Each of the 10 crystals that contain oxygen in the table has its mean nearest-neighbour distance and band gap listed, as calculated with PBE in GPAW.

| crystal | structure | mean nearest-neighbour distance (Å) | band gap (eV) |
|---|---|---|---|
| LuClO | P4/nmm | 2.470 | 4.466 |
| NbFeSn2O6 | P4/mmm | 2.115 | 0.000 |
| WTeO2 | P4/mmm | 2.115 | 0.000 |
| Na2NbZnO4 | P-6m2 | 2.034 | 0.000 |
| CaSc2CO2 | I4/mmm | 2.236 | 0.659 |
| Zr2TiSi3O12 | P2 | 1.706 | 4.148 |
| BiVO4 | C2/c | 1.910 | 0.945 |
| BaAl2PbO6 | P4/mmm | 2.077 | 0.000 |
| LiTaO3 | R-3 | 1.976 | 4.413 |
| ZrSiGe2O8 | Pmmm | 1.888 | 1.284 |

Sorting the crystals by mean nearest-neighbour distance leaves the band gaps without a clear trend.